# Crystals that contain sulfur compared by maximum atomic spin moments

Using LDA in Quantum ESPRESSO, maximum atomic spin moments were calculated for 7 crystals that contain sulfur, and the table gives the results. All structures come from an earlier relaxation with PBEsol, a different method. Only the formula is needed for the mean atomic mass, so this column is not a calculated result.

```
crystal          max. spin moment of an atom (μB)  mean atomic mass (u)
Mn4Se3S (P-43m)                               4.0                  61.1
Cs2CrS2 (Ibam)                                3.1                  76.4
BaCoSO (Cmcm)                                 2.0                  61.1
AlFeAs2S6 (R3m)                               1.8                  42.5
ZnCoS2 (Cm)                                   1.4                  47.1
MnS2 (Pa-3)                                   1.0                  39.7
Fe4Se3S3 (R32)                                0.6                  55.6
```

Looking at the maximum atomic spin moment alone, the range runs from 0.6 μB for Fe4Se3S3 to 4.0 μB for Mn4Se3S. On the whole, the crystals with a higher mean atomic mass are also those with a larger maximum atomic spin moment, with some exceptions. Compare Fe4Se3S3 with AlFeAs2S6: Fe4Se3S3 has the higher mean atomic mass, 55.6 u against 42.5 u, and still its maximum atomic spin moment (0.6 μB) is smaller than that of AlFeAs2S6 (1.8 μB).